Table of volume per atom and lattice parameter b: crystals of space group Cmmm

The table gives volume per atom and lattice parameter b for 6 crystals of space group Cmmm, calculated with WC in ABINIT.

| crystal | volume per atom (Å³) | b (Å) |
|---|---|---|
| NbAl | 16.49 | 4.23 |
| TaAl | 16.44 | 4.19 |
| TiMo | 15.52 | 4.62 |
| AlW | 15.17 | 4.36 |
| HfSiO4 | 10.09 | 6.50 |
| SiGeO4 | 8.60 | 6.13 |

Where the volume per atom is larger, the lattice parameter b is mostly smaller. NbAl and TaAl go against this tendency. The volume per atom of NbAl is 16.49 Å³ and that of TaAl is 16.44 Å³, but the lattice parameter b of NbAl, 4.23 Å, is larger than that of TaAl, 4.19 Å. Mean lattice parameter b: 4.26 Å for the 3 crystals that contain aluminium, 5.75 Å for the others.